The values in the table come from PBEsol calculations in VASP and give the mean nearest-neighbour distance, formation energy and density of states near the Fermi level of 15 crystals of two elements.

| crystal | structure | mean nearest-neighbour distance (Å) | formation energy (eV/atom) | DOS within 0.2 eV of the Fermi level (states/eV per atom) |
|---|---|---|---|---|
| ScNb2 | P6_3/mmc | 2.7836 | 0.283 | 1.166 |
| Zn2Bi | P6_3/mmc | 2.8339 | 0.267 | 0.459 |
| CeTi | R-3m | 3.0318 | 0.265 | 2.535 |
| Co3Rh2 | Fmmm | 2.4292 | 0.260 | 1.635 |
| Hf2W | Cmmm | 2.8083 | 0.157 | 1.314 |
| Ag3As | P6_3/mmc | 2.6352 | 0.125 | 0.227 |
| CdIr4 | R-3m | 2.6956 | 0.116 | 0.896 |
| Ni2Cu5 | C2/m | 2.4793 | 0.010 | 0.509 |
| ZrAg | CsCl type | 2.9377 | −0.001 | 1.499 |
| ScSn2 | cubic Laves | 3.1617 | −0.053 | 1.212 |
| Pd2B | I4/mcm | 2.3138 | −0.148 | 0.390 |
| AlCu3 | P6_3/mmc | 2.5584 | −0.200 | 0.303 |
| BaHg3 | Cu3Au type | 3.4577 | −0.403 | 0.899 |
| Mg3Pt2 | P6_3/mmc | 2.6411 | −0.527 | 0.411 |
| LuS | wurtzite | 2.5514 | −1.419 | 1.497 |

- Across the table, the formation energy gives no clear indication of the density of states near the Fermi level.
- With 0.267 eV/atom and 0.265 eV/atom, the formation energy of Zn2Bi and CeTi is almost equal, while the density of states near the Fermi level is 0.459 states/eV per atom for Zn2Bi and 2.535 states/eV per atom for CeTi.
- ScNb2 has the highest formation energy in the table, 0.283 eV/atom, and LuS has the lowest, −1.419 eV/atom.